Basal-plane phonon-limited electron mobility at 300 K and mean nearest-neighbour distance of crystals that contain selenium

None of the values below were measured. The basal-plane phonon-limited electron mobility at 300 K and mean nearest-neighbour distance of these 9 crystals that contain selenium were calculated with r2SCAN in VASP. The mobility also draws on other calculations: HSE06 bands from VASP, and GGA electron–phonon couplings from Quantum ESPRESSO.

| crystal | structure | basal-plane phonon-limited electron mobility at 300 K (cm²/(V s)) | mean nearest-neighbour distance (Å) |
|---|---|---|---|
| LiInSe2 | R-3m | 79.29 | 2.774 |
| Ca2SeS | P4/mmm | 68.06 | 2.913 |
| ZnBeSe2 | I-42d | 282.39 | 2.298 |
| Sr3SeS2 | P-3m1 | 51.40 | 3.051 |
| Zn2BeSeS2 | I-4m2 | 458.57 | 2.266 |
| Mg2TeSe | P3m1 | 290.01 | 2.631 |
| Sr2SeS | P4/mmm | 49.38 | 3.083 |
| Zn2CdSeS2 | I-4m2 | 470.99 | 2.403 |
| Ca2TeSe | P-6m2 | 29.11 | 3.071 |

As a rule, the mean nearest-neighbour distance falls as the basal-plane phonon-limited electron mobility at 300 K rises in this table. The tendency has exceptions, among them Mg2TeSe and ZnBeSe2. Although the basal-plane phonon-limited electron mobility at 300 K of Mg2TeSe is higher, at 290.01 cm²/(V s) against 282.39 cm²/(V s), its mean nearest-neighbour distance is larger: 2.631 Å against 2.298 Å. Zn2CdSeS2 tops the list for basal-plane phonon-limited electron mobility at 300 K with 470.99 cm²/(V s), while Ca2TeSe comes last with 29.11 cm²/(V s).